Table of formation energy, density and volume per atom for crystals of three elements

This table summarises the formation energy, density and volume per atom of 14 crystals of three elements. Each value comes from an r2SCAN calculation run in VASP 6.6.1.

```
crystal   structure  formation energy (eV/atom)  density (g/cm³)  volume per atom (Å³)
La3AlO6        Amm2                     -3.5714              6.1                 14.68
LaMnO3          R-3                     -3.0277              6.7                 12.02
Sr3SeO2       P-3m1                     -2.6488              4.9                 21.19
YAsO3           R3m                     -2.6395              4.1                 17.37
CaCdO2       P4/mmm                     -2.2705              5.7                 13.49
Cs6Br4O        R-3c                     -1.8768              3.9                 43.63
HfTi3S8        C2/m                     -1.4693              4.0                 19.82
Pt4Si3Ge     Cmc2_1                     -0.6356             12.6                 15.44
AlGa3Ru2         C2                     -0.5315              8.7                 13.90
TaWSi4         Cmme                     -0.3361              9.5                 13.95
W4Mo3N7        P3m1                     -0.2944             13.0                 10.21
CuAgS          Cmcm                     -0.1885              6.1                 18.33
In2PN          P3m1                     -0.0557              5.6                 20.39
Ge4SnC         P2_1                      0.3117              5.8                 20.00
```

Crystals with a higher density generally have a smaller volume per atom, although the trend is not without exceptions. The tendency does not hold for Pt4Si3Ge and CaCdO2. The density is 12.6 g/cm³ for Pt4Si3Ge and 5.7 g/cm³ for CaCdO2, while the volume per atom is 15.44 Å³ and 13.49 Å³ respectively, so the volume per atom of Pt4Si3Ge is larger.

Density is the mean atomic mass divided by the volume per atom, so Pt4Si3Ge can be denser than CaCdO2 despite its larger volume per atom. Its atoms average 117.2 u, compared with 46.1 u for CaCdO2. In terms of volume per atom, the extremes are Cs6Br4O (43.63 Å³) and W4Mo3N7 (10.21 Å³).